Band gaps of selected crystals of four elements

The following table summarizes calculated band gaps for 10 crystals of four elements. The calculations employed HSE06 as implemented in VASP. The crystal structures entering these calculations had been optimized with PBE. The mean atomic mass is fixed by the chemical formula and therefore does not depend on the calculations.

| crystal | mean atomic mass (u) | band gap (eV) |
|---|---|---|
| Lu2GaInO6 (P-3m1) | 63.05 | 2.9 |
| ZnHg2Te2Se (I-4m2) | 133.46 | 0.3 |
| Li2NbSbO6 (Amm2) | 32.45 | 3.0 |
| LaScBi2O6 (R3) | 69.78 | 4.1 |
| NaLaSbI (P4/mmm) | 102.64 | 0.3 |
| AlB2AsP2 (P3m1) | 30.91 | 1.3 |
| Cs2SnI3Cl3 (Fmm2) | 96.84 | 1.7 |
| ZnAg2SiSe4 (C2) | 78.14 | 0.6 |
| AlGaInN3 (Imm2) | 42.26 | 2.3 |
| Cs2Sn2I3Br3 (Pmmm) | 112.37 | 0.9 |

With some exceptions, the crystals with a larger band gap show a lower mean atomic mass. One departure from the trend concerns LaScBi2O6 and AlB2AsP2: the band gap of LaScBi2O6 is larger (4.1 eV versus 1.3 eV), yet its mean atomic mass (69.78 u) is higher than that of AlB2AsP2 (30.91 u).